Density of states near the Fermi level and volume per atom in a set of crystals that contain titanium

Here we look at 11 crystals that contain titanium. Their density of states near the Fermi level and volume per atom were calculated with PBEsol in VASP 6.6.1 and are given in the table.

| crystal | structure | DOS within 0.2 eV of the Fermi level (states/eV per atom) | volume per atom (Å³) |
|---|---|---|---|
| BaTi2SnS6 | P4/mmm | 0.28 | 21.0 |
| Zr4TiC2N3 | I4/mmm | 0.31 | 11.7 |
| Zr2Ti3N5 | R-3m | 0.39 | 10.3 |
| TiCuSn2O6 | R3 | 0.40 | 11.9 |
| TiVMoN3 | P3m1 | 0.50 | 9.2 |
| ZrHfTiRuN4 | P2/m | 0.67 | 10.5 |
| YTiSi | P4/nmm | 1.07 | 20.0 |
| Ti2NbMo3 | Cmmm | 1.07 | 15.7 |
| TiAl | R-3m | 1.09 | 16.3 |
| TiNbAlRu | F-43m | 1.30 | 15.4 |
| TiCo | P-3m1 | 1.36 | 13.2 |

Sorting by density of states near the Fermi level leaves the volume per atom without a clear pattern. The highest density of states near the Fermi level belongs to TiCo (1.36 states/eV per atom). The lowest density of states near the Fermi level belongs to BaTi2SnS6 (0.28 states/eV per atom).